The table lists the formation energy and minimum direct gap of 6 crystals that contain calcium, calculated with PBE in GPAW 26.7.0. The mean atomic mass is not a calculated result but follows directly from the chemical formula.

| crystal | formation energy (eV/atom) | mean atomic mass (u) | minimum direct gap (eV) |
|---|---|---|---|
| CaZr2PbO6 (Pmm2) | -2.84 | 52.6 | 3.29 |
| CaPtB2O6 (R-3) | -2.03 | 35.3 | 2.38 |
| Ca2TiTeO6 (C2/m) | -2.39 | 35.2 | 1.21 |
| CaHCl (P6_3/mmc) | -1.45 | 25.5 | 3.72 |
| CaAs2H4O8 (P-1) | -1.41 | 21.5 | 3.91 |
| CaH2 (rutile) | -0.45 | 14.0 | 2.90 |

A higher mean atomic mass is, in most cases, accompanied by a lower formation energy. CaPtB2O6 departs from this trend. Its mean atomic mass is higher than that of Ca2TiTeO6 (35.3 u against 35.2 u), yet its formation energy is higher (-2.03 eV/atom against -2.39 eV/atom). Averaged over the 3 crystals that contain hydrogen, the formation energy is -1.10 eV/atom, against -2.42 eV/atom for the other crystals. CaH2 has the highest formation energy in the table, and CaZr2PbO6 has the lowest formation energy.